Table of change in volume per atom and distance to the site's neighbours for point defects in crystals that contain selenium

The data cover 11 point defects in crystals that contain selenium. For each one the table gives the change in volume per atom and distance to the site's neighbours. We calculated them with GFN1-xTB, using tblite.

```
crystal    crystal structure                                                                defect  change in volume (%)  mean distance to neighbours (Å)
Bi4TeSe                P-3m1                                                              16.7% Br                   0.6                            3.267
Bi2Se               I4_1/amd                                            Te-doped, cell of 24 atoms                   0.9                            3.056
ZrSe2                 Pca2_1                                            Hf-doped, cell of 24 atoms                   0.6                            2.773
WMoSe4                 P-3m1                                            Sb-doped, cell of 36 atoms                   1.7                            2.708
WSe2                P6_3/mmc  Ga-doped, −4.5% biaxial strain in the (0001) plane, cell of 24 atoms                   5.2                            2.672
WMoSeS3                 P3m1                                                                25% Bi                   4.7                            2.593
TaW3SeS7                P3m1                                                               4.76% P                  -1.2                            2.514
BeSe             zinc blende                                                               12.5% I                   9.2                            2.470
W3MoSe3S5                 Cm                                                                 20% P                  -0.7                            2.451
Be4Se3S                P-43m                                            Bi-doped, cell of 32 atoms                   3.8                            2.427
Be4Te3Se               P-43m                                            As-doped, cell of 32 atoms                  -1.7                            2.264
```

BeSe with 12.5% I has the largest change in volume per atom in the table, 9.2 %. As-doped Be4Te3Se has the smallest change in volume per atom, -1.7 %. The change in volume per atom does not follow the distance to the site's neighbours in any clear way in these data. Compare BeSe with 12.5% I (distance to the site's neighbours 2.470 Å, change in volume per atom 9.2 %) with W3MoSe3S5 with 20% P (distance to the site's neighbours 2.451 Å, change in volume per atom -0.7 %). The distance to the site's neighbours is close, the change in volume per atom is clearly different.